Crystals of space group R3m, calculated band gaps

The table holds band gaps for 10 crystals of space group R3m. The values come from PBE calculations run in VASP. The geometries come from a prior relaxation with PBEsol. Mean atomic mass comes from the formula alone, not from the calculations.

| crystal | mean atomic mass (u) | band gap (eV) |
|---|---|---|
| Pt4Si3Ge | 117 | 0.0 |
| GeSnTeSe | 99 | 0.2 |
| GaInSbP | 84 | 0.0 |
| Co2Cu4Pt | 81 | 0.0 |
| MgPbSeC | 81 | 0.0 |
| AlInAsP | 62 | 0.8 |
| Al4GaSbAs4 | 60 | 0.5 |
| Si7Sn | 39 | 0.0 |
| ScGaN2 | 36 | 2.2 |
| Sc2O3 | 28 | 3.0 |

As a rule, a higher mean atomic mass goes with a smaller band gap, though not in every case. Compare GeSnTeSe with Si7Sn: mean atomic mass 99 u against 39 u, band gap 0.2 eV against 0.0 eV. The mean atomic mass of GeSnTeSe is higher, yet its band gap is larger.

Calculations with PBE usually give band gaps smaller than those measured.